### Computed formation energy, bulk modulus and Young's modulus for crystals that contain scandium

For this table we took 15 crystals that contain scandium and ran LDA calculations in VASP 6.6.1 to get their formation energy, bulk modulus and Young's modulus. The mean atomic mass column came from the formulas, not from the calculations.

| crystal | formation energy (eV/atom) | bulk modulus (GPa) | Young's modulus (GPa) | mean atomic mass (u) |
|---|---|---|---|---|
| ScAl3N4 (Pm-3m) | −1.6487 | 255 | 485 | 23 |
| ScAlO3 (R32) | −3.6400 | 226 | 287 | 24 |
| Sc2AlN3 (P-3m1) | −2.0271 | 239 | 406 | 26 |
| ScN (P6_3/mmc) | −2.1653 | 183 | 194 | 29 |
| ScInSi2O7 (C2) | −3.0937 | 174 | 184 | 30 |
| Sc8AlInN10 (P2/m) | −1.9785 | 227 | 384 | 32 |
| YSc2AlN4 (P2/m) | −1.9004 | 213 | 354 | 33 |
| Sc2AlInO6 (R3) | −3.2745 | 204 | 225 | 33 |
| Sc3Ga2N5 (C2/m) | −1.4770 | 226 | 340 | 34 |
| Sc3AlC (Pm-3m) | −0.6276 | 112 | 214 | 35 |
| YScN2 (Pmmn) | −2.1523 | 200 | 351 | 40 |
| YScGa2N4 (P2/m) | −1.1945 | 215 | 220 | 41 |
| YSc2InN4 (Pmm2) | −1.6364 | 202 | 322 | 44 |
| YScGaInN4 (P2/m) | −1.0848 | 200 | 218 | 47 |
| ScInSe3 (P6_3/mmc) | −0.9469 | 66 | 43 | 79 |

We saw bulk modulus follow Young's modulus in the main, so that a higher Young's modulus usually went with a higher bulk modulus. Take YScN2 and YScGa2N4. YScN2 had a higher Young's modulus (351 GPa vs. 220 GPa) but a lower bulk modulus (200 GPa vs. 215 GPa), which went against the trend. Among the 10 crystals that contain nitrogen, the average bulk modulus was 216 GPa, against 156 GPa among all the others.